For 10 crystals that contain arsenic I computed the densities of states near the Fermi level with LDA in PySCF, and the results are collected in the table below. These calculations start from structures that had already been relaxed with r2SCAN. The mean atomic mass is included for reference and follows from the formula, not from any calculation.

```
crystal             mean atomic mass (u)  DOS within 0.2 eV of the Fermi level (states/eV per atom)
Ba2CuAuAs2 (P-6m2)                114.17                                                      0.114
GaInSbAs (P3m1)                    95.31                                                      0.118
TaNbAsP (Imm2)                     94.94                                                      0.163
InAs (NiAs type)                   94.87                                                      0.412
InAs (rock salt)                   94.87                                                      0.582
Y2GaInAs4 (P4/mmm)                 82.76                                                      0.457
Li5HfAs2N (P4/mmm)                 41.89                                                      0.096
Li5MoAs2N (P4/mmm)                 32.72                                                      0.424
Li5ZrAs2N (P4/mmm)                 32.20                                                      0.097
Li5TiAs2N (P4/mmm)                 27.38                                                      0.156
```

Looking at the density of states near the Fermi level, the extremes are InAs (rock salt) at 0.582 states/eV per atom and Li5HfAs2N at 0.096 states/eV per atom. Comparing the density of states near the Fermi level with the mean atomic mass row by row, no consistent pattern shows up. For the 4 crystals that contain indium, the mean density of states near the Fermi level is 0.392 states/eV per atom. The rest of the table averages 0.175 states/eV per atom. Calculations like these do not tell us whether all of these crystals can actually be made, and some of them exist only on paper.